Calculated values of maximum shift of a host atom and outward shift of the neighbours follow for 10 chlorine vacancies. Method: SevenNet-0. Program: SevenNet.

| crystal | crystal structure | defect | max. shift of a host atom (Å) | mean outward shift of neighbours (Å) |
|---|---|---|---|---|
| K4I3Cl | Pm-3m | Cl vacancy, cell of 31 atoms | 0.45 | 0.45 |
| CdCl2 | – | Cl vacancy, sheet, cell of 35 atoms | 0.29 | 0.28 |
| K5ICl4 | R-3m | Cl vacancy (site 2 of 2), cell of 29 atoms | 0.25 | 0.24 |
| KCl | rock salt | Cl vacancy, cell of 31 atoms | 0.17 | 0.17 |
| KNa4Cl5 | Immm | Cl vacancy (site 3 of 3), cell of 29 atoms | 0.27 | 0.15 |
| Y2PCl3 | P4/mmm | Cl vacancy (4-fold site), cell of 23 atoms | 0.09 | 0.09 |
| CsRbClF | P4mm | Cl vacancy, cell of 31 atoms | 0.16 | 0.04 |
| Ba2BiSbCl2O4 | Amm2 | Cl vacancy (21-fold site), cell of 29 atoms | 0.10 | -0.01 |
| PbHCl | P6_3/mmc | Cl vacancy, cell of 23 atoms | 0.09 | -0.01 |
| PbClF | Pmmn | Cl vacancy, −2% biaxial strain in the (100) plane, cell of 23 atoms | 0.12 | -0.03 |

The trend is positive. Crystals whose maximum shift of a host atom is larger usually show a larger outward shift of the neighbours. Compare the Cl vacancy in PbClF and the Cl vacancy in Y2PCl3. Maximum shift of a host atom: 0.12 Å and 0.09 Å. Outward shift of the neighbours: -0.03 Å and 0.09 Å. So the Cl vacancy in PbClF has the larger maximum shift of a host atom but the smaller outward shift of the neighbours. The outward shift of the neighbours of the Cl vacancy in K4I3Cl is the largest in the set (0.45 Å). The outward shift of the neighbours of the Cl vacancy in PbClF is the smallest (-0.03 Å). Mean outward shift of the neighbours: 0.25 Å for the 4 crystals that contain potassium, 0.06 Å for the rest.